The table lists the calculated defect formation energy, outward shift of the neighbours and maximum shift of a host atom of 10 point defects in crystals that contain bismuth. All values were obtained with PET-MAD-S 1.6 in UPET 0.3.1.

| crystal | crystal structure | defect | defect formation energy (eV) | mean outward shift of neighbours (Å) | max. shift of a host atom (Å) |
|---|---|---|---|---|---|
| Al2BiSb | P-4m2 | Al-on-Bi antisite, cell of 32 atoms | 2.06 | −0.17 | 0.2 |
| BiSbTe3 | – | Te vacancy (next to 2 Bi and 1 Sb), sheet, cell of 19 atoms | 1.44 | −0.10 | 0.3 |
| SrRuBi2 | I4/mmm | Bi vacancy (8-fold site), cell of 31 atoms | 0.88 | −0.15 | 1.2 |
| La2BiO2 | I4/mmm | Bi vacancy, cell of 24 atoms | 0.87 | −0.04 | 0.3 |
| Au2Bi | cubic Laves | Bi vacancy, cell of 23 atoms | 0.72 | −0.07 | 0.2 |
| PdBi | NiAs type | Pd-on-Bi antisite, cell of 32 atoms | 0.63 | −0.03 | 0.1 |
| La4BiSb3 | Pm-3m | Bi-on-Sb antisite, cell of 32 atoms | 0.46 | 0.03 | 0.0 |
| CuBiTeO | P4/nmm | Bi vacancy, cell of 31 atoms | 0.19 | 0.22 | 0.2 |
| Li2ZrRh4Bi | R-3m | Li-on-Rh antisite (14-fold site), cell of 32 atoms | 0.13 | 0.01 | 0.1 |
| Bi5SbTe8Se | – | Se-on-Te antisite (site 2 of 8), sheet, cell of 30 atoms | −0.11 | −0.04 | 0.1 |

The outward shift of the neighbours ranges from −0.17 Å for the Al-on-Bi antisite in Al2BiSb to 0.22 Å for the Bi vacancy in CuBiTeO. In general, a larger outward shift of the neighbours is accompanied by a lower defect formation energy. Counter to this tendency, the defect formation energy of the Bi-on-Sb antisite in La4BiSb3 (0.46 eV) is higher than that of the Se-on-Te antisite in Bi5SbTe8Se (−0.11 eV), even though the outward shift of the neighbours of the Bi-on-Sb antisite in La4BiSb3 is larger (0.03 Å vs −0.04 Å).

Only neutral defects were considered, with energies referenced to the pure elements as the source and sink of atoms.